Below are the density of states near the Fermi level and distance to the site's neighbours of 10 tantalum-doped crystals. The values come from PBE calculations done in GPAW, not from measurement.

```
crystal,crystal structure,defect,DOS within 0.4 eV of the Fermi level (states/eV per atom),mean distance to neighbours (Å)
Ti,fcc,"Ta-doped, cell of 27 atoms",1.69,2.9141
HfNbGa4,Pmmm,"Ta-doped, cell of 36 atoms",0.46,2.9718
Si2Ge3Sn,P3m1,"Ta-doped, cell of 24 atoms",0.18,2.5305
Zr2Rh3Mo,R-3m,"Ta-doped, −1.5% biaxial strain in the (0001) plane, cell of 24 atoms",0.93,3.0732
ZrTiSi4,P2_1/m,"Ta-doped, cell of 24 atoms",0.32,2.7561
ZrC,rock salt,"Ta-doped, cell of 32 atoms",0.17,2.2884
TiAlAs,Fdd2,"Ta-doped, +2.4% biaxial strain in the (001) plane, cell of 24 atoms",0.35,2.8429
WSi2,I4/mmm,"Ta-doped, cell of 27 atoms",0.18,2.6499
WGe2,Immm,"Ta-doped, +0.8% biaxial strain in the (100) plane, cell of 27 atoms",0.31,2.7615
ZrCuSiAs,P4/nmm,"Ta-doped, cell of 32 atoms",0.24,2.7327
```

The highest density of states near the Fermi level belongs to Ta-doped Ti, at 1.69 states/eV per atom. The lowest belongs to Ta-doped ZrC, at 0.17 states/eV per atom. In most cases, the crystal with the larger distance to the site's neighbours also has the higher density of states near the Fermi level. Against the tendency, the density of states near the Fermi level of Ta-doped HfNbGa4 is lower than that of Ta-doped Ti (0.46 states/eV per atom against 1.69 states/eV per atom), even though Ta-doped HfNbGa4 has the larger distance to the site's neighbours (2.9718 Å against 2.9141 Å).